Calculations with PBE in VASP gave the mean nearest-neighbour distance and net spin moment per atom of 15 crystals of three elements, which the table reports.

| crystal | structure | mean nearest-neighbour distance (Å) | net moment per atom (μB) |
|---|---|---|---|
| Ta3Ru3N4 | P4mm | 2.0847 | 0.055 |
| PrAl2Ga2 | I4/mmm | 2.7043 | 0.482 |
| CoNiPt | Imm2 | 2.5712 | 0.941 |
| MgCo7O8 | P3m1 | 1.9668 | 1.300 |
| YMn2O4 | I4_1/a | 1.9784 | 1.000 |
| TiNiGe | Pnma | 2.4563 | 0.000 |
| CrAgO2 | C2/m | 2.0342 | 0.000 |
| Co3O2F4 | Pmn2_1 | 1.8850 | 0.769 |
| LaCeH6 | R-3m | 2.3567 | 0.127 |
| Ta3Mn3Sn2 | P-6m2 | 2.7227 | 0.650 |
| FeAuTe2 | P-3m1 | 2.7072 | 0.000 |
| Na2VF6 | P-3m1 | 1.9955 | 0.111 |
| Ti4Al7Co | Pmmm | 2.7207 | 0.112 |
| Fe2CoAg | Pmmm | 2.4785 | 1.756 |
| Co2NiPt | Pmmm | 2.4661 | 1.162 |

The mean nearest-neighbour distance is largest for Ta3Mn3Sn2, at 2.7227 Å, and smallest for Co3O2F4, at 1.8850 Å. The mean nearest-neighbour distance and the net spin moment per atom appear unrelated in these data. A similar mean nearest-neighbour distance does not imply a similar net spin moment per atom: TiNiGe has 2.4563 Å and 0.000 μB, Co2NiPt has 2.4661 Å and 1.162 μB.